## Computed Drude plasma energy and Young's modulus of crystals that contain hydrogen

Below you will find Drude plasma energy and Young's modulus of 6 crystals that contain hydrogen. The numbers come from r2SCAN calculations run in the unnamed plane-wave code.

| crystal | structure | Drude plasma energy (eV) | Young's modulus (GPa) |
|---|---|---|---|
| TiH2 | I4/mmm | 3.25 | 69.0 |
| ZrH2 | I4/mmm | 3.71 | 73.5 |
| LaH2 | fluorite | 3.97 | 92.9 |
| LuH2 | fluorite | 5.27 | 170.0 |
| ScH2 | fluorite | 4.85 | 180.5 |
| MoH2 | fluorite | 7.33 | 254.8 |

The Drude plasma energy is highest for MoH2, at 7.33 eV, and lowest for TiH2, at 3.25 eV. In most cases a higher Drude plasma energy goes along with a higher Young's modulus. LuH2 goes against this: its Drude plasma energy is higher than that of ScH2 (5.27 eV against 4.85 eV), yet its Young's modulus is lower (170.0 GPa against 180.5 GPa).